Ionisation energy, band gap and electron affinity of films that contain selenium

Calculations with LDA in CP2K 2026.2 provide the ionisation energy, band gap and electron affinity of 10 films that contain selenium, which are given in the table below. All structures were first relaxed with PBEsol, and the calculations were then performed on them.

| crystal | crystal structure | film | ionisation energy (eV) | band gap (eV) | electron affinity (eV) |
|---|---|---|---|---|---|
| Zn4SeS3(010) | Cm | 3.8 Å | 6.3 | 3.1 | 3.172 |
| SnPb2Se3(11-20) | P-3m1 | 4.3 Å | 4.9 | 1.1 | 3.712 |
| Zn3Cd2SeS4(11-20) | R3m | 4.0 Å | 6.1 | 2.3 | 3.782 |
| Zn2Hg3Te4Se(11-20) | R3m | 6.6 Å | 5.3 | 1.2 | 4.043 |
| Pb5TeSe4(11-20) | R-3m | 8.7 Å | 5.0 | 0.9 | 4.082 |
| GeSn2Te2Se(11-20) | P3m1 | 4.3 Å | 4.9 | 0.8 | 4.110 |
| Zn5Se2S3(100) | C2 | 17.3 Å | 5.7 | 1.2 | 4.497 |
| InCuSe2(110) | I-42d | 10.2 Å | 5.1 | 0.5 | 4.643 |
| Hg5Se2S3(11-20) | R3m | 8.5 Å | 5.6 | 0.8 | 4.785 |
| Zr3Se2O4(100) | – | 8 Å, Se at the surface | 5.8 | 0.5 | 5.234 |

Although the electron affinity is almost equal for SnPb2Se3(11-20) (3.712 eV) and Zn3Cd2SeS4(11-20) (3.782 eV), the band gap differs markedly, at 1.1 eV against 2.3 eV. On the whole, the crystals with the larger electron affinity are those with the smaller band gap. Zn5Se2S3(100) and Pb5TeSe4(11-20) form an exception: with electron affinity values of 4.497 eV and 4.082 eV, the band gap of Zn5Se2S3(100) (1.2 eV) is larger than that of Pb5TeSe4(11-20) (0.9 eV). Averaged over the 4 crystals that contain zinc, the band gap is 1.9 eV. For the remaining crystals the mean is 0.8 eV.